# Table of density, lattice parameter a and degree of spin polarisation near the Fermi level for crystals of space group F-43m that contain platinum

Below are calculated density, lattice parameter a and degree of spin polarisation near the Fermi level for 6 crystals of space group F-43m that contain platinum. Method: PBEsol, program: the unnamed code. Mean atomic mass comes from the formula alone, not from the calculations.

```
crystal   density (g/cm³)  mean atomic mass (u)  a (Å)  degree of spin polarisation (%)
GdInPt4             16.21                   175  7.555                             1.34
NiCu2Pt             12.98                    95  5.798                            41.10
Fe2PtSn             12.12                   106  6.154                            39.53
MnCoPtGe            11.98                    95  5.958                            54.10
AlCoAgPt            11.58                    97  6.064                            45.10
MnAlFePt            10.89                    83  5.877                            86.74
```

There is a rough inverse trend. A higher mean atomic mass usually comes with a lower degree of spin polarisation near the Fermi level. Compare AlCoAgPt and NiCu2Pt: AlCoAgPt has a mean atomic mass of 97 u and NiCu2Pt one of 95 u, so AlCoAgPt has the higher mean atomic mass. Its degree of spin polarisation near the Fermi level is higher, though: 45.10 % for AlCoAgPt, 41.10 % for NiCu2Pt. The degree of spin polarisation near the Fermi level runs from 1.34 % for GdInPt4 up to 86.74 % for MnAlFePt.